Computed volume per atom, density and formation energy across crystals of space group I4_1/amd

The table lists volume per atom, density and formation energy for 20 crystals of space group I4_1/amd, calculated with MACE-MPA-0 in MACE. The calculations do not produce the mean atomic mass. The formula determines it.

| crystal | volume per atom (Å³) | density (g/cm³) | mean atomic mass (u) | formation energy (eV/atom) |
|---|---|---|---|---|
| TaW | 17.0 | 17.8 | 182 | −0.08 |
| NbSe2 | 22.2 | 6.2 | 84 | −0.58 |
| ZrSe2 | 27.6 | 5.0 | 83 | −1.19 |
| BiO2 | 18.0 | 7.4 | 80 | −1.15 |
| TaBiO4 | 16.1 | 7.8 | 76 | −2.26 |
| TaNbN2 | 11.1 | 11.3 | 75 | −0.92 |
| TaO2 | 12.3 | 9.5 | 71 | −2.75 |
| HfO2 | 14.2 | 8.2 | 70 | −3.73 |
| Mn3GaCo4 | 11.9 | 8.2 | 59 | −0.15 |
| NaS4I | 28.7 | 2.7 | 46 | −0.12 |
| CoRuSi4 | 14.0 | 5.4 | 45 | −0.37 |
| RuO2 | 12.5 | 5.9 | 44 | −0.99 |
| ScSbO4 | 13.4 | 4.8 | 38 | −2.26 |
| Li4PbN2 | 13.7 | 4.6 | 38 | −0.16 |
| TiS2 | 20.0 | 3.1 | 37 | −1.14 |
| Sc2O | 15.8 | 3.7 | 35 | −2.06 |
| TiAl2 | 15.8 | 3.6 | 34 | −0.43 |
| CaSi2 | 20.3 | 2.6 | 32 | −0.36 |
| MgCu2O4 | 12.1 | 4.2 | 31 | −1.24 |
| ScNO4 | 10.0 | 3.4 | 20 | −1.44 |

A higher mean atomic mass mostly goes with a higher density. Compare ZrSe2 with Mn3GaCo4: the mean atomic mass of ZrSe2 is higher at 83 u (against 59 u), but its density of 5.0 g/cm³ is lower than the 8.2 g/cm³ of Mn3GaCo4. ZrSe2 has the heavier atoms but is still less dense than Mn3GaCo4. Its atoms take up more room, 27.6 Å³ against 11.9 Å³. Density is mean atomic mass over volume per atom, so the larger volume accounts for the difference. At the top in density stands TaW with 17.8 g/cm³, at the bottom CaSi2 with 2.6 g/cm³.